# Data on crystals that contain scandium: minimum optical phonon frequency, band gap, maximum zone-centre phonon frequency without LO shift and volume per atom

For each of 11 crystals that contain scandium, the table gives the minimum optical phonon frequency, band gap, maximum zone-centre phonon frequency without LO shift and volume per atom as calculated with r2SCAN in the unnamed code.

| crystal | structure | min. optical phonon at Γ (cm⁻¹) | band gap (eV) | max. phonon at Γ, no LO shift (cm⁻¹) | volume per atom (Å³) |
|---|---|---|---|---|---|
| Na3Y2ScO6 | C2/m | 120.18 | 4.91 | 513.7 | 13.073 |
| ScZnAlO4 | R3m | 112.05 | 3.83 | 711.0 | 10.781 |
| Li2ScInO4 | I-4m2 | 133.66 | 3.66 | 589.5 | 10.530 |
| ScAlO3 | Cm | 26.20 | 3.58 | 812.6 | 10.746 |
| ScGaIn2O6 | P-6m2 | 80.46 | 2.51 | 668.6 | 12.162 |
| Y2ScInN4 | Cm | 109.96 | 1.36 | 600.3 | 13.377 |
| YSc2InN4 | I-4m2 | 143.74 | 1.17 | 520.8 | 12.566 |
| ScRh3C | Pm-3m | 119.84 | 0.00 | 392.4 | 13.477 |
| NaSc2CuTe4 | P4/mmm | -63.06 | 0.00 | 250.4 | 25.665 |
| Lu3ScS4 | Pm-3m | 71.52 | 0.00 | 311.5 | 18.931 |
| NaSc2HgTe4 | P4/mmm | 13.17 | 0.00 | 215.3 | 27.534 |

Where the maximum zone-centre phonon frequency without LO shift is higher, the volume per atom is generally smaller. One departure from the tendency involves ScZnAlO4 and Li2ScInO4. Although ScZnAlO4 has the higher maximum zone-centre phonon frequency without LO shift of the two, at 711.0 cm⁻¹ against 589.5 cm⁻¹, its volume per atom of 10.781 Å³ is larger than the 10.530 Å³ of Li2ScInO4. The comparison of Y2ScInN4 with YSc2InN4 gives a further exception. The maximum zone-centre phonon frequency without LO shift is 600.3 cm⁻¹ for Y2ScInN4 and 520.8 cm⁻¹ for YSc2InN4, so Y2ScInN4 has the higher maximum zone-centre phonon frequency without LO shift, yet its volume per atom of 13.377 Å³ is larger than the value of 12.566 Å³ for YSc2InN4. Of the crystals listed, 3 contain sodium. Their mean volume per atom is 22.091 Å³, compared with 12.821 Å³ for the others. Frequencies listed as negative in the table are imaginary. Where they occur, the structure is not stable in the form given. The calculations do not indicate whether all the crystals can be prepared, and some have so far existed only on paper.